For this exercise we take 7 crystals of space group Pmc2_1 and tabulate their minimum direct gap and effective electron mass, values that were calculated with LDA using GPAW. We start from structures that had already been relaxed with PBEsol. The mean atomic mass is simply obtained from the formula of each crystal, not from the calculations.

```
crystal  minimum direct gap (eV)  electron mass (mₑ)  mean atomic mass (u)
AlBN2                      4.638                0.70                  16.5
GaAlN2                     3.134                0.26                  31.2
MgZnO2                     2.059                0.27                  30.4
InAlN2                     1.381                0.18                  42.5
GePbSeS                    0.875                0.22                  97.7
TiWO5                      0.707                0.92                  44.5
HfWO5                      0.600                1.56                  63.2
```

Of all the crystals in the table, AlBN2 has the largest minimum direct gap, 4.638 eV, and HfWO5 the smallest, 0.600 eV. Broadly speaking, the crystals with a higher mean atomic mass are those with a smaller minimum direct gap, though the link is a tendency rather than a rule. GaAlN2 and MgZnO2 go against this tendency. GaAlN2 has the higher mean atomic mass (31.2 u against 30.4 u), yet its minimum direct gap is larger: 3.134 eV against 2.059 eV. If we split the table, the 3 crystals that contain aluminium come to a mean minimum direct gap of 3.051 eV, and the remaining ones to 1.060 eV.